Crystals that contain scandium: shear modulus and Poisson's ratio

This table holds 6 crystals that contain scandium. For each one it gives the shear modulus and Poisson's ratio, as calculated with AM05 in Quantum ESPRESSO.

| crystal | structure | shear modulus (GPa) | Poisson's ratio |
|---|---|---|---|
| ScS | rock salt | 58 | 0.27 |
| ScSb | rock salt | 37 | 0.28 |
| ScSe | rock salt | 43 | 0.29 |
| ScAs | rock salt | 56 | 0.25 |
| ScN | rock salt | 166 | 0.19 |
| LiScRhSb | F-43m | 63 | 0.27 |

The table shows a trend. When the Poisson's ratio is higher, the shear modulus is mostly lower. Compare LiScRhSb and ScAs: Poisson's ratio 0.27 and 0.25, shear modulus 63 GPa and 56 GPa. Here the crystal with the higher Poisson's ratio has the higher shear modulus, against the trend. The Poisson's ratio ranges from 0.19 for ScN to 0.29 for ScSe.